For 6 crystals of space group I-42m, the band gap, density and mean nearest-neighbour distance given here were obtained from calculations with optB88-vdW, performed in CP2K.

<table>
<tr><th>crystal</th><th>band gap (eV)</th><th>density (g/cm³)</th><th>mean nearest-neighbour distance (Å)</th></tr>
<tr><td>TlCd2AgSe4</td><td>0.000</td><td>5.809</td><td>2.6913</td></tr>
<tr><td>GaCd2AgSe4</td><td>0.224</td><td>5.311</td><td>2.5509</td></tr>
<tr><td>RbAg2PS4</td><td>0.960</td><td>4.038</td><td>2.3679</td></tr>
<tr><td>KAg2PS4</td><td>0.894</td><td>3.754</td><td>2.3579</td></tr>
<tr><td>LiAg2PS4</td><td>1.337</td><td>3.659</td><td>2.2568</td></tr>
<tr><td>NaAg2PS4</td><td>1.355</td><td>3.603</td><td>2.3021</td></tr>
</table>

As a rule, though with some deviations, the crystals whose mean nearest-neighbour distance is larger are also those whose density is higher. One deviation concerns NaAg2PS4 and LiAg2PS4. The mean nearest-neighbour distance is larger for NaAg2PS4, at 2.3021 Å against 2.2568 Å, but the density of NaAg2PS4, 3.603 g/cm³, is lower than that of LiAg2PS4, 3.659 g/cm³.

The series LiAg2PS4 2.2568 Å, NaAg2PS4 2.3021 Å, KAg2PS4 2.3579 Å, RbAg2PS4 2.3679 Å, in which one element is exchanged for heavier members of its group, shows a mean nearest-neighbour distance that increases at each step. The values of the mean nearest-neighbour distance span the interval between 2.2568 Å, found for LiAg2PS4, and 2.6913 Å, found for TlCd2AgSe4.